Band gap, maximum zone-centre phonon frequency without LO shift and density across crystals that contain sulfur

For 13 crystals that contain sulfur we have calculated the band gap, maximum zone-centre phonon frequency without LO shift and density with PBE, and the runs were done in VASP 6.6.1. The results are tabulated below.

| crystal | structure | band gap (eV) | max. phonon at Γ, no LO shift (cm⁻¹) | density (g/cm³) |
|---|---|---|---|---|
| Sn2SeS | Pmmn | 0.000 | 174.0 | 5.50 |
| Be2Cd2TeS3 | P3m1 | 0.000 | 597.1 | 4.39 |
| Eu2TeS | P4/mmm | 0.000 | 153.7 | 6.39 |
| ZrS2 | fluorite | 0.000 | 257.0 | 4.20 |
| Au4SeS | Amm2 | 0.157 | 289.9 | 9.63 |
| ScCuSO | Pmm2 | 0.198 | 437.7 | 4.31 |
| ZrHfS4 | I-4m2 | 0.505 | 319.0 | 4.57 |
| Na5CoSO2 | P4/mmm | 0.734 | 729.6 | 2.30 |
| FeS2 | Pnnm | 0.836 | 454.4 | 4.90 |
| La2TeS2 | P-3m1 | 1.871 | 241.5 | 5.12 |
| CaMgS2 | R-3m | 2.760 | 306.7 | 2.61 |
| LiLaSO | P4/nmm | 3.174 | 499.4 | 4.54 |
| BeSO4 | F-43m | 6.108 | 1146.8 | 1.94 |

Maximum zone-centre phonon frequency without LO shift runs from 153.7 cm⁻¹ for Eu2TeS up to 1146.8 cm⁻¹ for BeSO4. Where the density is higher, the maximum zone-centre phonon frequency without LO shift is mostly lower, though not in every case.

FeS2 goes against this: its density is higher than that of ZrS2 (4.90 g/cm³ against 4.20 g/cm³), yet its maximum zone-centre phonon frequency without LO shift is higher (454.4 cm⁻¹ against 257.0 cm⁻¹). Averaged over the 4 crystals that contain oxygen, the maximum zone-centre phonon frequency without LO shift is 703.4 cm⁻¹. For the remainder the average is 310.4 cm⁻¹.

Volumes from PBE tend to be a little too large, which makes the densities a little too low. Whether every crystal here can actually be made is not something these calculations tell us. Some are known only on paper.